Calculated band gaps: crystals of space group P4mm that contain oxygen

The table below collects the band gaps for 11 crystals of space group P4mm that contain oxygen, computed with G0W0@PBE in VASP 6.6.1. Just so it's clear where the structures come from, they had been relaxed with PBE beforehand, not with the method used for these values. As for the mean atomic mass, that's read straight off the formula rather than computed.

```
crystal,mean atomic mass (u),band gap (eV)
CaZrO3,36,4.94
SrTi2PbO6,49,3.31
Sr2ZrTiO6,41,3.58
BaTi2SnO6,45,2.87
NaZr2BiO6,51,3.80
Ba2ZrTiO6,51,3.91
Sr2TiPbO6,53,1.31
KNbO3,36,2.81
NaTi2BiO6,42,4.16
ZrTiSn2O6,47,2.21
NaHf2BiO6,68,3.85
```

Here the band gap doesn't say much about the mean atomic mass, and the two don't line up in any clear way. Nothing in the table has a band gap above that of CaZrO3, 4.94 eV, or below that of Sr2TiPbO6, 1.31 eV. A pair worth pointing out is Ba2ZrTiO6 and NaHf2BiO6, whose band gap is nearly equal at 3.91 eV and 3.85 eV while their mean atomic mass clearly isn't, at 51 u and 68 u. Look at this series, where one element moves down its group and nothing else changes: NaTi2BiO6 4.16 eV, NaZr2BiO6 3.80 eV, NaHf2BiO6 3.85 eV. The band gap goes up at some steps and down at others.